## Summary of volume per atom, density and density of states near the Fermi level for crystals of space group F-43m

Calculations with AM05 in VASP 6.6.1 gave the volume per atom, density and density of states near the Fermi level listed here for 18 crystals of space group F-43m. The mean atomic mass was derived from the formula rather than computed.

| crystal | volume per atom (Å³) | mean atomic mass (u) | density (g/cm³) | DOS within 0.2 eV of the Fermi level (states/eV per atom) |
|---|---|---|---|---|
| ZrAgIr4 | 16.143 | 161.33 | 16.59 | 1.1 |
| ZrGaIr4 | 16.090 | 154.97 | 15.99 | 1.0 |
| AlAgPtRu | 14.512 | 107.75 | 12.33 | 0.9 |
| AlNiAgPt | 13.930 | 97.16 | 11.58 | 0.5 |
| TiAlRuW | 14.731 | 89.94 | 10.14 | 1.2 |
| TiAlWMo | 15.242 | 88.66 | 9.66 | 1.0 |
| MnInNiSn | 17.261 | 86.79 | 8.35 | 0.5 |
| Zn4GaRe | 13.761 | 86.24 | 10.41 | 0.6 |
| TiAlCuPt | 14.071 | 83.37 | 9.84 | 0.4 |
| TiAlCuIr | 13.731 | 82.65 | 10.00 | 0.8 |
| Fe2CoSn | 12.713 | 72.33 | 9.45 | 0.7 |
| CoNi2Ru | 11.312 | 69.35 | 10.18 | 1.8 |
| Fe2CoGe | 11.100 | 60.81 | 9.10 | 0.5 |
| CoNi2Cu | 10.647 | 59.97 | 9.35 | 1.1 |
| Mg4GaRe | 17.946 | 58.86 | 5.45 | 0.9 |
| MnCoNi2 | 10.879 | 57.81 | 8.83 | 1.6 |
| TiAlNiCu | 12.763 | 49.27 | 6.41 | 0.5 |
| Be4GaRe | 9.767 | 48.66 | 8.27 | 0.5 |

Where the mean atomic mass was higher, the volume per atom was usually larger too. One exception was AlNiAgPt: its mean atomic mass was higher than that of Mg4GaRe (97.16 u against 58.86 u), yet its volume per atom was smaller (13.930 Å³ against 17.946 Å³). Another pair that did not follow the tendency was AlAgPtRu and MnInNiSn. AlAgPtRu had the higher mean atomic mass (107.75 u versus 86.79 u), but its volume per atom was smaller, at 14.512 Å³ against 17.261 Å³. The volume per atom ranged from 9.767 Å³ for Be4GaRe to 17.946 Å³ for Mg4GaRe. Averaged over the 5 crystals that contain cobalt, the volume per atom was 11.330 Å³, compared with 14.611 Å³ for the others. Mg4GaRe (58.86 u) and MnCoNi2 (57.81 u) were close in mean atomic mass but far apart in volume per atom, at 17.946 Å³ and 10.879 Å³.